For each of 7 point defects in crystals that contain oxygen, the workflow calculated the maximum atomic spin moment and maximum gap near the Fermi level with r2SCAN+D3(BJ), using the unnamed plane-wave code. The results are collected in the following table. A prior relaxation with PBEsol provided the crystal structures on which these calculations are based.

```
crystal    crystal structure                                   defect  max. spin moment of an atom (μB)  max. gap near the Fermi level (eV)
HfO2                  P2_1/c             Hf vacancy, cell of 23 atoms                              0.75                                 3.6
Si2N2O                Cmc2_1             Si vacancy, cell of 29 atoms                              0.61                                 3.9
Sr2ZrTiO6               I4/m             Sr vacancy, cell of 39 atoms                              0.11                                 3.1
Al3GaO6                   Cm  far pair of N dopants, cell of 30 atoms                              0.61                                 2.1
Rb2IBrO6                 R3m                                  4.17% N                              0.63                                 1.6
CdSO4                 Pmn2_1       S-on-Cd antisite, cell of 24 atoms                              0.50                                 1.3
LaGaO3                  Imma               Ti-doped, cell of 30 atoms                              0.71                                 2.7
```

The largest maximum gap near the Fermi level in this set belongs to the Si vacancy in Si2N2O (3.9 eV), and the smallest maximum gap near the Fermi level belongs to the S-on-Cd antisite in CdSO4 (1.3 eV). Within this set of crystals, the maximum atomic spin moment does not depend on the maximum gap near the Fermi level in any evident manner.